Crystals of three elements: calculated c-axis phonon-limited resistivity at 300 K, electron mean free path at 300 K and density of states near the Fermi level

Calculated values of the c-axis phonon-limited resistivity at 300 K, electron mean free path at 300 K and density of states near the Fermi level for 14 crystals of three elements are summarized below. The calculations used r2SCAN as implemented in the unnamed plane-wave code.

\begin{tabular}{lrrr}
\hline
crystal & c-axis phonon-limited resistivity at 300 K (μΩ cm) & electron mean free path at 300 K (nm) & DOS within 0.2 eV of the Fermi level (states/eV per atom) \\
\hline
Y3Mg2Zn (P-3m1) & 55.19 & 2.94 & 1.03 \\
Sc2TeSe (R-3m) & 187.38 & 3.48 & 0.56 \\
Al2RuMo5 (P-4m2) & 19.07 & 6.12 & 0.55 \\
V2CN (P-6m2) & 7.80 & 5.64 & 0.55 \\
Hf2Al3Ir (R-3m) & 19.25 & 6.89 & 0.52 \\
TiAl5Ir (P4/mmm) & 21.36 & 8.05 & 0.40 \\
NiAuSn4 (P4/mmm) & 14.77 & 8.44 & 0.38 \\
CaCo2Ge2 (I4/mmm) & 9.00 & 14.21 & 0.37 \\
TiAl5Rh (P4/mmm) & 17.83 & 10.74 & 0.35 \\
SrPt6B2 (P6/mmm) & 7.11 & 19.72 & 0.26 \\
HfMoSi4 (P4/mmm) & 31.64 & 10.06 & 0.25 \\
TaSiC2 (R-3m) & 17.91 & 5.89 & 0.24 \\
WMoC2 (P-6m2) & 11.70 & 23.04 & 0.17 \\
W3Mo2C5 (P-6m2) & 13.51 & 22.72 & 0.16 \\
\hline
\end{tabular}

The values of the density of states near the Fermi level span a range between W3Mo2C5, at 0.16 states/eV per atom, and Y3Mg2Zn, at 1.03 states/eV per atom. In general, the electron mean free path at 300 K is shorter where the density of states near the Fermi level is higher, with some exceptions. Compared with TaSiC2, NiAuSn4 has a higher density of states near the Fermi level (0.38 states/eV per atom versus 0.24 states/eV per atom) but an electron mean free path at 300 K that is longer (8.44 nm versus 5.89 nm), contrary to the general tendency.